## Films with (100) faces that contain bismuth: surface energy and work function

Below are 11 films with (100) faces that contain bismuth. We calculated their surface energy and work function with PBEsol, using Quantum ESPRESSO.

```
crystal	crystal structure	film	surface energy (J/m²)	work function (eV)
Au3Bi(100)	Pmmn	4.6 Å	0.912	5.122
Bi2SO2(100)	I4/mmm	5.7 Å	0.906	4.334
La2Bi(100)	I4/mmm	9.3 Å	0.894	2.927
PtBi2(100)	I4/mmm	8.5 Å	0.704	4.463
NaYBi(100)	I4/mmm	9.6 Å	0.646	3.327
FeBiI(100)	Pmn2_1	7.5 Å	0.533	4.160
InBi(100)	P4/nmm	9.7 Å	0.498	4.036
Sr4BiSb(100)	I4mm	10.0 Å	0.498	2.448
Sr2Bi(100)	I4/mmm	10.1 Å	0.495	2.479
BaSrBi(100)	I4/mmm	7.6 Å	0.446	2.547
Rb5Sr2Bi3(100)	I4/mmm	8.8 Å	0.315	2.324
```

As a rule, a higher surface energy comes with a larger work function. There may be exceptions. Take La2Bi(100) and FeBiI(100). The surface energy of La2Bi(100) is higher (0.894 J/m² vs. 0.533 J/m²), but its work function is smaller (2.927 eV vs. 4.160 eV). This goes against the trend. Likewise, Sr4BiSb(100) does not follow the trend when set against BaSrBi(100). Its surface energy is higher (0.498 J/m² versus 0.446 J/m²). But its work function is smaller (2.448 eV versus 2.547 eV). InBi(100) and Sr2Bi(100) have almost the same surface energy, 0.498 J/m² and 0.495 J/m². Their work function differs clearly: 4.036 eV for InBi(100), 2.479 eV for Sr2Bi(100).